**Films that contain caesium: calculated surface energy, net spin moment per atom and band gap**

For 7 films that contain caesium, the surface energy, net spin moment per atom and band gap were determined by calculation. The method was PBEsol and the code was VASP 6.6.1.

```json
[
  {"crystal": "CsMn2P2(101)", "crystal structure": "I4/mmm", "film": "3.6 Å", "surface energy (J/m²)": 1.015, "net moment per atom (μB)": 1.30, "band gap (eV)": 0.0},
  {"crystal": "CsMnP(100)", "crystal structure": "P4/nmm", "film": "7.6 Å", "surface energy (J/m²)": 0.578, "net moment per atom (μB)": 0.73, "band gap (eV)": 0.0},
  {"crystal": "Cs2NiO2(110)", "crystal structure": "I4/mmm", "film": "9.2 Å", "surface energy (J/m²)": 0.156, "net moment per atom (μB)": 0.40, "band gap (eV)": 0.9},
  {"crystal": "CsKMnH6(110)", "crystal structure": "F-43m", "film": "6.0 Å", "surface energy (J/m²)": 0.128, "net moment per atom (μB)": 0.33, "band gap (eV)": 2.3},
  {"crystal": "Cs2ScCoBr6(10-10)", "crystal structure": "P-3m1", "film": "13.1 Å", "surface energy (J/m²)": 0.102, "net moment per atom (μB)": 0.20, "band gap (eV)": 0.9},
  {"crystal": "CsCuBrCl2(100)", "crystal structure": "Cmcm", "film": "7.2 Å", "surface energy (J/m²)": 0.152, "net moment per atom (μB)": 0.20, "band gap (eV)": 0.0},
  {"crystal": "Cs2IrCl6(111)", "crystal structure": "Fm-3m", "film": "17.5 Å", "surface energy (J/m²)": 0.080, "net moment per atom (μB)": 0.11, "band gap (eV)": 0.0}
]
```

The surface energy is highest for CsMn2P2(101), at 1.015 J/m², and lowest for Cs2IrCl6(111), at 0.080 J/m². In broad terms, the net spin moment per atom tends to be larger where the surface energy is higher. CsCuBrCl2(100) and CsKMnH6(110) run counter to this tendency. The surface energy of CsCuBrCl2(100) (0.152 J/m²) exceeds that of CsKMnH6(110) (0.128 J/m²), whereas the net spin moment per atom of CsCuBrCl2(100) (0.20 μB) is smaller than that of CsKMnH6(110) (0.33 μB). Among the 3 crystals that contain manganese, the mean surface energy is 0.574 J/m². The remaining crystals have a mean of 0.122 J/m².